### Properties of crystals of the CsCl type that contain zinc: volume per atom and Fermi velocity

The table lists the volume per atom and Fermi velocity of 12 crystals of the CsCl type that contain zinc, as calculated with r2SCAN in GPAW.

| crystal | volume per atom (Å³) | mean Fermi velocity (×10⁵ m/s) |
|---|---|---|
| ZnAl | 15.5 | 17.34 |
| ZnIn | 20.6 | 16.53 |
| MgZn | 17.4 | 13.21 |
| LiZn | 14.3 | 11.21 |
| ZnPd | 14.0 | 7.01 |
| BaZn | 34.4 | 6.41 |
| ZnRh | 13.5 | 5.88 |
| LuZn | 20.7 | 5.39 |
| ZnIr | 13.6 | 4.99 |
| ScZn | 18.5 | 4.21 |
| ZrZn | 18.3 | 3.51 |
| ZnCo | 11.7 | 2.60 |

BaZn shows the largest volume per atom of the table and ZnCo the smallest. The Fermi velocity and the volume per atom do not appear to be related in any clear way here.